For 8 crystals of space group R-3, the table gives the volume per atom and formation energy as calculated with vdW-DF-cx in SIESTA.

| crystal | volume per atom (Å³) | formation energy (eV/atom) |
|---|---|---|
| SbTe3H | 26.1 | 0.19 |
| AsTe3H | 23.9 | 0.24 |
| PTe3H | 22.6 | 0.30 |
| LiW6Se8 | 20.3 | −0.38 |
| LiMo6Se8 | 20.2 | −0.61 |
| TaPb2BiO6 | 15.1 | −2.00 |
| Sr2TaBiO6 | 14.9 | −2.88 |
| LiSbO3 | 11.7 | −1.66 |

Of all crystals in the table, PTe3H has the highest formation energy (0.30 eV/atom) and Sr2TaBiO6 the lowest (−2.88 eV/atom). The table shows a tendency for formation energy and volume per atom to rise together. Compare PTe3H with SbTe3H: PTe3H has the higher formation energy, 0.30 eV/atom against 0.19 eV/atom, while its volume per atom of 22.6 Å³ is smaller than the 26.1 Å³ of SbTe3H.